Crystals that contain oxygen, calculated density and mean nearest-neighbour distance

This table holds calculated density and mean nearest-neighbour distance for 17 crystals that contain oxygen. The method was r2SCAN+D3(BJ), and the program was VASP. The mean atomic mass is not a calculated result. It follows from the formula.

| crystal | density (g/cm³) | mean atomic mass (u) | mean nearest-neighbour distance (Å) |
|---|---|---|---|
| Bi2Se2O (P4/nmm) | 8.24 | 118 | 2.58 |
| HgO (rock salt) | 12.55 | 108 | 2.43 |
| Nd2TeO2 (P-3m1) | 7.18 | 90 | 2.50 |
| AgBiCl2O (Cmcm) | 6.42 | 81 | 2.46 |
| Hf2CO2 (I4/mmm) | 8.68 | 80 | 2.16 |
| Ca3SnO (Pm-3m) | 3.83 | 51 | 2.60 |
| SrSnO3 (cubic perovskite) | 6.35 | 51 | 2.19 |
| HfZnGa2O6 (P-6m2) | 6.95 | 48 | 1.97 |
| SnSiO4 (Cmmm) | 5.95 | 35 | 1.83 |
| MgAlInO4 (R3m) | 4.95 | 33 | 1.93 |
| HgH3CSO3 (C2/c) | 4.46 | 33 | 1.39 |
| Mg3Cu2Cl2O4 (I4/mmm) | 3.98 | 30 | 2.13 |
| FeO4 (C2/c) | 3.14 | 24 | 1.59 |
| H3Se2C4NO (P-1) | 2.79 | 22 | 1.32 |
| Na2O (antifluorite) | 2.55 | 21 | 2.36 |
| Al2O3 (R-3c) | 4.03 | 20 | 1.85 |
| H2O (I4_1/amd) | 1.69 | 6 | 0.98 |

In most cases, where the mean nearest-neighbour distance is larger, the mean atomic mass is higher. Compare Na2O and SnSiO4. Na2O has the larger mean nearest-neighbour distance, 2.36 Å against 1.83 Å. Its mean atomic mass, 21 u, is still lower than the 35 u of SnSiO4. Likewise, Ca3SnO does not follow the tendency when set against HgO. Its mean nearest-neighbour distance is 2.60 Å, while HgO has 2.43 Å. So Ca3SnO has the larger mean nearest-neighbour distance. Its mean atomic mass of 51 u is still lower than the 108 u of HgO.